Point defects in crystals that contain tantalum: maximum atomic spin moment, gap between filled and empty levels and change in volume per atom

The table that follows gathers 15 point defects in crystals that contain tantalum together with their maximum atomic spin moment, gap between filled and empty levels and change in volume per atom. The values are not measured but calculated, with r2SCAN as implemented in VASP 6.6.1.

| crystal | crystal structure | defect | max. spin moment of an atom (μB) | gap between filled and empty levels (eV) | change in volume (%) |
|---|---|---|---|---|---|
| TaVO5 | P4/nmm | Sn-doped, cell of 28 atoms | 0.08 | 0.0 | 2.0 |
| La2TaNbO8 | C2 | Sr-doped, cell of 24 atoms | 0.09 | 0.0 | 0.6 |
| ScTaSi2O8 | I-4m2 | Ga-doped, cell of 36 atoms | 0.13 | 0.0 | 2.0 |
| Na2TaO3 | C2/m | Ca-doped, cell of 36 atoms | 0.14 | 0.0 | 0.6 |
| ScTaPb2O6 | Pmm2 | 16.7% Cl | 0.16 | 0.0 | 24.2 |
| ScTaO4 | P2/c | Zr-doped, cell of 24 atoms | 0.19 | 0.0 | 1.0 |
| Li2TaSbO6 | R3 | Ti-doped, cell of 40 atoms | 0.19 | 0.0 | −0.5 |
| CaTaAlO5 | C2/c | Cd-doped, cell of 32 atoms | 0.25 | 0.2 | 3.9 |
| LaTaN2O | Fmmm | 6.25% C | 0.28 | 0.1 | 0.5 |
| TaNb3Al4O16 | Immm | Ge-doped, cell of 24 atoms | 0.40 | 0.3 | 0.6 |
| Cs3TaO8 | I-42m | Cl-doped, cell of 24 atoms | 0.44 | 1.2 | 10.0 |
| Ta2O5 | C2/m | 25% Sn | 0.46 | 1.8 | 13.7 |
| LiTaO3 | R3c | Al-doped, cell of 40 atoms | 0.51 | 0.8 | −1.2 |
| LuYTa2O8 | C2 | 12.5% N | 0.53 | 1.2 | 1.6 |
| TaNbO5 | P2_1/m | 5% N | 0.56 | 0.7 | 0.5 |

The maximum atomic spin moment ranges from 0.08 μB for Sn-doped TaVO5 to 0.56 μB for TaNbO5 with 5% N. By and large, maximum atomic spin moment and gap between filled and empty levels move in the same direction in this table. I note an exception in TaNbO5 with 5% N and Ta2O5 with 25% Sn. Although TaNbO5 with 5% N has a larger maximum atomic spin moment (0.56 μB) than Ta2O5 with 25% Sn (0.46 μB), its gap between filled and empty levels of 0.7 eV is smaller than the 1.8 eV found for Ta2O5 with 25% Sn.